The following 7 crystals of space group P-6 were calculated with PBE in VASP 6.6.1, and the table gives their densities. The mean atomic mass requires no calculation beyond the formula of each crystal.

| crystal | mean atomic mass (u) | density (g/cm³) |
|---|---|---|
| ScIr6AsP3 | 124 | 13.5 |
| BaMgBO3F | 34 | 4.1 |
| ZrTa2N3 | 83 | 11.3 |
| Zr5TiO6 | 50 | 6.6 |
| Ir6Si2Ge | 142 | 16.2 |
| Ta2Nb2WMoN6 | 76 | 11.1 |
| V3In3N8 | 44 | 4.7 |

Sorted by density, the crystals fall in exactly the same order as sorted by mean atomic mass, without exception. The highest density in the table belongs to Ir6Si2Ge (16.2 g/cm³), the lowest to BaMgBO3F (4.1 g/cm³).